The 13 films that contain aluminium in the table below are compared by their surface energy and mean nearest-neighbour distance. Every entry is a calculated value, obtained with MACE-MPA-0 as implemented in MACE 0.3.16.

```
crystal,crystal structure,film,surface energy (J/m²),mean nearest-neighbour distance (Å)
Al3SbAsP(11-20),P3m1,6.2 Å,0.549,2.422
AlGa4P5(11-20),R3m,5.7 Å,0.757,2.334
Sr3Al2O6(101),I4/mmm,11.0 Å,0.837,2.040
SrAl4(100),I4/mmm,4.5 Å,0.851,2.789
Al6Ni(11-20),R-3m,4.2 Å,1.090,2.653
Al2NiAg(11-20),R3m,4.3 Å,1.126,2.529
ScTaAlGa(110),Pmm2,7.1 Å,1.418,2.752
MnAlPt(11-20),P6_3/mmc,8.6 Å,1.481,2.571
HfAl3(100),I4/mmm,3.9 Å,1.579,2.783
AlCuRu2(100),Pmn2_1,4.3 Å,1.627,2.552
GaAlN2(100),Pca2_1,10.9 Å,1.750,1.868
VMn2Al(110),Heusler,4.1 Å,2.256,2.444
TaMn2Al(110),Heusler,8.4 Å,2.361,2.550
```

The mean nearest-neighbour distance does not appear to follow the surface energy in any recognisable way here. The spread in mean nearest-neighbour distance is bounded by GaAlN2(100), at 1.868 Å, and SrAl4(100), at 2.789 Å. Sr3Al2O6(101) and SrAl4(100) have nearly the same surface energy, 0.837 J/m² and 0.851 J/m², but clearly different mean nearest-neighbour distances: 2.040 Å and 2.789 Å.